The following table covers 19 bismuth-doped crystals that contain nitrogen and gives their substitution energy and density of states near the Fermi level as calculated with r2SCAN in VASP 6.6.1.

```
crystal    crystal structure                      defect  substitution energy (eV)  DOS within 0.4 eV of the Fermi level (states/eV per atom)
TaN                  WC type  Bi-doped, cell of 36 atoms                      7.32                                                      0.078
Zr2Hf2C3N               R-3m  Bi-doped, cell of 32 atoms                      7.19                                                      0.122
TaNb5N6                   Cm  Bi-doped, cell of 36 atoms                      6.83                                                      0.229
ZrHfN2                 P-3m1  Bi-doped, cell of 32 atoms                      7.41                                                      0.247
Zr2Hf2CN3               P3m1  Bi-doped, cell of 32 atoms                      7.28                                                      0.252
HfTiCN                 I-4m2  Bi-doped, cell of 32 atoms                      7.85                                                      0.260
TiTaCN                   R3m  Bi-doped, cell of 28 atoms                      7.46                                                      0.304
TiTaNb2N4               P3m1  Bi-doped, cell of 32 atoms                      7.47                                                      0.306
TaW7N8                    Pm  Bi-doped, cell of 32 atoms                     -0.43                                                      0.311
TiNb2N3                 Cmcm  Bi-doped, cell of 24 atoms                      8.05                                                      0.330
TaWN2                   Pmm2  Bi-doped, cell of 24 atoms                      6.38                                                      0.330
Zr2TaNbN4               Pmm2  Bi-doped, cell of 32 atoms                      6.69                                                      0.334
Zr4HfN4                 I4/m  Bi-doped, cell of 36 atoms                      5.05                                                      0.360
ZrHfTi2N4               C2/m  Bi-doped, cell of 32 atoms                      8.39                                                      0.365
WN                   WC type  Bi-doped, cell of 36 atoms                      3.29                                                      0.378
TaW2MoN4               P-3m1  Bi-doped, cell of 32 atoms                      6.45                                                      0.418
HfTi3N4                 Cmmm  Bi-doped, cell of 32 atoms                      8.84                                                      0.418
Ti2NbN3               I4/mmm  Bi-doped, cell of 30 atoms                      7.55                                                      0.431
HfTi4N4                 I4/m  Bi-doped, cell of 36 atoms                      8.22                                                      0.450
```

The table shows no clear relation between the density of states near the Fermi level and the substitution energy. At 0.450 states/eV per atom, the density of states near the Fermi level of Bi-doped HfTi4N4 is the highest in the set. Bi-doped TaN has the lowest, 0.078 states/eV per atom.

The defects carry no charge. Their energies assume that atoms are exchanged with the pure elements.